### Density and volume per atom of crystals of three elements

Listed below are the density and volume per atom of 20 crystals of three elements. All values were obtained from calculations with SevenNet-l3i5+D3(BJ) in SevenNet 0.13.0.

```
crystal       structure  density (g/cm³)  volume per atom (Å³)
NbRhSi     half-Heusler            7.463                 16.61
InAlSb2           I-42d            5.019                 31.87
SnSeS                Cm            5.199                 24.46
W2Se3S             P2/m            9.149                 19.26
Ag8S3O            F-43m            5.623                 24.00
HfSiO4            P-6m2            3.231                 23.18
LaH2F            P6/mmm            4.027                 16.49
Cd3TeSe2         Cmc2_1            5.626                 30.64
BiIO             P4/nmm            8.079                 24.11
BiSbTe3          P2_1/m            7.293                 32.49
H6SeC8             P2_1            1.855                 10.81
KNaSe      half-Heusler            2.495                 31.30
Zn3In2S6           P3m1            4.334                 21.53
ScInO3             P3m1            5.791                 11.92
TiSiO4           P6_3mc            1.859                 20.83
NaVO2              R-3m            4.124                 10.66
GaInTe2          P6_3mc            5.615                 32.51
TiGeO4            F-43m            2.220                 23.00
Ba2Hf7O16           R-3            9.140                 12.94
NbRhSn     half-Heusler            8.932                 19.49
```

The smallest volume per atom is obtained for NaVO2, with 10.66 Å³, and the largest for GaInTe2, with 32.51 Å³. Within this table, the density gives no clear indication of the volume per atom. Density equals mean atomic mass over volume per atom. If the mass is given in u and the volume in Å³, a factor of 1.6605 converts the result to g/cm³.